# Band gaps: results for crystals that contain antimony

This table holds band gaps for 11 crystals that contain antimony. The calculations used mBJ as implemented in VASP. All crystal structures had been relaxed with PBE before these calculations. The mean atomic mass is not a calculated result. It follows from the formula.

\begin{tabular}{lrrr}
\hline
crystal & structure & mean atomic mass (u) & band gap (eV) \\
\hline
K2CuSb & Cmcm & 65.88 & 1.8 \\
Al2SbP & Cm & 51.67 & 1.5 \\
PbBiSbO6 & P312 & 70.44 & 1.6 \\
Ga6SbAs4P & R3 & 72.56 & 1.1 \\
Al2Ga3Sb2As3 & I-4m2 & 73.14 & 1.0 \\
GaInSbAs & R3m & 95.31 & 0.3 \\
GaAlSb2 & P-4m2 & 85.06 & 1.0 \\
Ga4SbAsP2 & Cm & 67.19 & 0.9 \\
GaInSb2 & R3m & 107.02 & 0.0 \\
In6SbAs4P & R3 & 95.11 & 0.4 \\
AlInSbAs & Pm & 84.62 & 0.6 \\
\hline
\end{tabular}

The band gap is largest for K2CuSb, with 1.8 eV, and smallest for GaInSb2, with 0.0 eV. Where the band gap is larger, the mean atomic mass is usually lower. Not all crystals follow this. Ga6SbAs4P has a larger band gap than Ga4SbAsP2, 1.1 eV against 0.9 eV. Its mean atomic mass, 72.56 u, is still higher than the 67.19 u of Ga4SbAsP2. Of the crystals, 4 contain indium. Their mean band gap is 0.3 eV, against 1.3 eV for the others.